### Crystals of space group I4/mcm that contain sulfur: band gap and lattice parameter a

Here is what I got for 8 crystals of space group I4/mcm that contain sulfur. The table lists their band gap and lattice parameter a, all calculated with PBEsol in VASP 6.6.1.

```
crystal,band gap (eV),a (Å)
SiS2,0.0,5.69
GaInS3,0.0,6.58
CdGeS2,0.0,8.35
PbS2,0.0,6.07
TlS,0.2,7.71
GaTlS2,0.5,7.70
InTlS2,0.7,7.73
SrS2,1.2,6.03
```

With a lattice parameter a of 6.07 Å for PbS2 and 6.03 Å for SrS2, the two are close, yet the band gap comes out at 0.0 eV and 1.2 eV. For these entries the lattice parameter a and the band gap look unrelated, at least without a clear trend one way or the other. Measured band gaps are usually larger than those from PBEsol.